Computed band gap and surface energy for a set of films with (001) faces that contain iodine

For 7 films with (001) faces that contain iodine, we report the band gap and surface energy as obtained from calculations with PBEsol, run in VASP.

| crystal | crystal structure | film | band gap (eV) | surface energy (J/m²) |
|---|---|---|---|---|
| BaI2(001) | Pnma | 15.9 Å | 3.731 | 0.25 |
| InI(001) | Cmcm | 9.4 Å | 1.580 | 0.18 |
| CaI2(001) | Pnnm | 11.4 Å | 3.441 | 0.29 |
| CsI3(001) | Pnma | 10.1 Å | 1.899 | 0.09 |
| Cd2As3I(001) | C2/c | 15.6 Å | 0.000 | 0.58 |
| AgIO4(001) | I4_1/a | 11.7 Å | 0.000 | 0.20 |
| SbTe2I(001) | Pmma | 5.7 Å | 0.000 | 0.28 |

In this table, the band gap and the surface energy show no clear relation to each other.